In this table you will find 12 crystals of space group P4/mmm that contain platinum. I computed their formation energy, mean nearest-neighbour distance, net spin moment per atom and density with PBEsol, running VASP.

| crystal | formation energy (eV/atom) | mean nearest-neighbour distance (Å) | net moment per atom (μB) | density (g/cm³) |
|---|---|---|---|---|
| Mn5Co4Pt | −0.020 | 2.4651 | 2.093 | 9.94 |
| Mn2Ni5Pt | −0.138 | 2.4919 | 1.156 | 10.84 |
| Fe4Ni3Pt | −0.091 | 2.4929 | 1.587 | 10.77 |
| Co5Ni2Pt3 | 0.001 | 2.5277 | 1.109 | 13.82 |
| Fe4Ni2PdPt | −0.084 | 2.5635 | 1.621 | 11.03 |
| Fe6PdPt | 0.029 | 2.5951 | 2.068 | 10.67 |
| FeCoPtMo | −0.117 | 2.5970 | 0.864 | 13.01 |
| Fe2PtIr | −0.123 | 2.6124 | 0.000 | 15.89 |
| CrFePt2 | −0.209 | 2.6619 | 0.000 | 15.36 |
| Fe2CoPt5 | −0.162 | 2.6669 | 1.230 | 17.24 |
| FePt2Mo | −0.276 | 2.6849 | 0.823 | 15.90 |
| FePt3 | −0.196 | 2.7193 | 0.000 | 18.62 |

The formation energy ranges from −0.276 eV/atom for FePt2Mo up to 0.029 eV/atom for Fe6PdPt. On the whole, crystals with a higher formation energy have a lower density, though the rule is not strict. Compare Co5Ni2Pt3 and Mn2Ni5Pt. The formation energy is 0.001 eV/atom for Co5Ni2Pt3 and −0.138 eV/atom for Mn2Ni5Pt, the density 13.82 g/cm³ and 10.84 g/cm³. Here the crystal with the higher formation energy has the higher density, contrary to the trend. Fe2CoPt5 and CrFePt2 break the tendency too. I get a higher formation energy for Fe2CoPt5 (−0.162 eV/atom, compared with −0.209 eV/atom for CrFePt2), but the density of Fe2CoPt5 is higher, at 17.24 g/cm³ compared with 15.36 g/cm³. If I average the formation energy over the 9 crystals that contain iron, I get −0.137 eV/atom. For the rest the mean is −0.052 eV/atom.